### Point defects in crystals that contain mercury and their maximum shift of a host atom, defect formation energy and outward shift of the neighbours

The maximum shift of a host atom, defect formation energy and outward shift of the neighbours of 7 point defects in crystals that contain mercury were calculated with PBEsol in GPAW, and the results are collected in the following table.

| crystal | crystal structure | defect | max. shift of a host atom (Å) | defect formation energy (eV) | mean outward shift of neighbours (Å) |
|---|---|---|---|---|---|
| CdHg3Te3Se | Pmm2 | Hg-on-Cd antisite, cell of 32 atoms | 0.0 | 0.410 | 0.01 |
| HgCdSe2 | P-4m2 | Hg-on-Cd antisite, cell of 32 atoms | 0.0 | 0.656 | 0.03 |
| Li3Mg3Hg2 | P-6m2 | Li-on-Mg antisite, cell of 24 atoms | 0.1 | −0.118 | −0.03 |
| Zn2HgTe2Se | P3m1 | Zn-on-Hg antisite, cell of 24 atoms | 0.2 | −0.753 | −0.16 |
| CdHgTeS | R3m | Hg vacancy, cell of 27 atoms | 0.3 | 1.948 | −0.06 |
| CdHgTeSe | Pmm2 | Se vacancy, cell of 31 atoms | 0.9 | 2.143 | −0.09 |
| Zn2HgSeS2 | P3m1 | Se vacancy (next to 1 Hg and 3 Zn), cell of 35 atoms | 1.5 | 2.329 | −0.23 |

Outward shift of the neighbours and maximum shift of a host atom are negatively correlated in this set: crystals whose outward shift of the neighbours is larger mostly have a smaller maximum shift of a host atom. The Hg vacancy in CdHgTeS and the Zn-on-Hg antisite in Zn2HgTe2Se run counter to this tendency. With −0.06 Å, the Hg vacancy in CdHgTeS has a larger outward shift of the neighbours than the Zn-on-Hg antisite in Zn2HgTe2Se with −0.16 Å, but a larger maximum shift of a host atom: 0.3 Å compared with 0.2 Å.

No crystal in the table exceeds the outward shift of the neighbours of the Hg-on-Cd antisite in HgCdSe2 (0.03 Å), and none falls below that of the Se vacancy in Zn2HgSeS2 (−0.23 Å). The mean outward shift of the neighbours is −0.03 Å for the 4 crystals that contain cadmium and −0.14 Å for all other crystals in the table.